The table holds calculated formation energy, density and volume per atom. It covers 8 crystals that contain titanium. The method is PET-OMat-S, and the program is UPET 0.3.1. The mean atomic mass follows directly from the formula of each crystal.

| crystal | structure | formation energy (eV/atom) | density (g/cm³) | volume per atom (Å³) | mean atomic mass (u) |
|---|---|---|---|---|---|
| TiNb7N8 | P2/m | -1.03 | 7.718 | 10.9 | 51 |
| Ti2Cu | I4/mmm | -0.12 | 5.726 | 15.4 | 53 |
| Ti2WN3 | P-3m1 | -1.18 | 9.069 | 9.8 | 54 |
| Ti2SiSn | Pmmm | -0.29 | 5.814 | 17.3 | 61 |
| TiNiMo2Ge8 | Pm | -0.13 | 7.497 | 16.2 | 73 |
| Ti2Ta3Sn2C3 | P3m1 | 0.43 | 8.444 | 17.9 | 91 |
| Hf2Ti2ZnAu | Cm | -0.29 | 10.710 | 18.5 | 119 |
| TiW3 | Cmmm | -0.03 | 15.365 | 16.2 | 150 |

The volume per atom ranges from 9.8 Å³ for Ti2WN3 to 18.5 Å³ for Hf2Ti2ZnAu. A larger volume per atom tends to go with a higher mean atomic mass. Ti2Ta3Sn2C3 and TiW3 run against this tendency. The volume per atom of Ti2Ta3Sn2C3 is larger, at 17.9 Å³ against 16.2 Å³. Yet its mean atomic mass is lower, at 91 u against 150 u.